Results of a calculation of maximum atomic spin moment and gap between filled and empty levels for point defects in crystals that contain bismuth

For this numerical experiment the maximum atomic spin moment and gap between filled and empty levels of 20 point defects in crystals that contain bismuth were calculated with r2SCAN, using GPAW 26.7.0, and the results are collected in the following table.

```
crystal       crystal structure                                                             defect  max. spin moment of an atom (μB)  gap between filled and empty levels (eV)
LuAl2BiO6                    R3                                         Ge-doped, cell of 40 atoms                             0.240                                     0.948
B3BiO6                       C2                          B vacancy (4-fold site), cell of 29 atoms                             0.512                                     0.911
ScAl2BiO6                    R3                                         Sn-doped, cell of 40 atoms                             0.297                                     0.711
Na3BiO4                    P2/c                         Na vacancy (site 3 of 3), cell of 31 atoms                             0.311                                     0.661
Ba2BiSbCl2O4               Amm2                  Bi-on-Ba antisite (site 2 of 2), cell of 30 atoms                             0.241                                     0.605
BiSI                       Pnma                                       Bi vacancy, cell of 23 atoms                             0.134                                     0.455
LaFe2BiO6                    R3                                         Pb-doped, cell of 30 atoms                             3.958                                     0.454
K2AgBi                     Cmcm                                                             25% Ge                             0.134                                     0.410
Ba2TaBiO6                   R-3                                          W-doped, cell of 40 atoms                             0.664                                     0.326
BiVO4                    I4_1/a                                   V interstitial, cell of 25 atoms                             1.418                                     0.176
NaBiF6                    Fm-3m                                       Bi vacancy, cell of 31 atoms                             0.653                                     0.079
Ga2BiSe4                 P4/nnc                                       Bi vacancy, cell of 27 atoms                             0.097                                     0.036
ZrCoBi             half-Heusler                                Zr-on-Co antisite, cell of 24 atoms                             1.071                                     0.000
AlFeBi2O6                    R3                                         Pb-doped, cell of 40 atoms                             4.063                                     0.000
BiSbS3                        –  Sb-on-S antisite (next to 1 Bi and 2 Sb), sheet, cell of 20 atoms                             0.130                                     0.000
NaBiF4                     R-3m                                         Zn-doped, cell of 24 atoms                             0.072                                     0.000
Al4Bi2O9                   Pbam                                       Bi vacancy, cell of 29 atoms                             0.397                                     0.000
SrMg2Bi2                  P-3m1                                  Mg interstitial, cell of 31 atoms                             0.000                                     0.000
MnBi2Te4                      –                                                    12.5% Sn, sheet                             4.272                                     0.000
BiFeO3                      R3c                                       Bi vacancy, cell of 29 atoms                             3.932                                     0.000
```

No evident connection between the maximum atomic spin moment and the gap between filled and empty levels can be read from the table. Averaged over the 3 crystals that contain iron, the maximum atomic spin moment comes to 3.984 μB, compared with 0.626 μB for the others. A close match in maximum atomic spin moment between Pb-doped LaFe2BiO6 and the Bi vacancy in BiFeO3, 3.958 μB compared with 3.932 μB, does not carry over to the gap between filled and empty levels, which is 0.454 eV for the former and 0.000 eV for the latter. Of all the crystals listed, MnBi2Te4 with 12.5% Sn shows the largest maximum atomic spin moment (4.272 μB) and the Mg interstitial in SrMg2Bi2 the smallest (0.000 μB).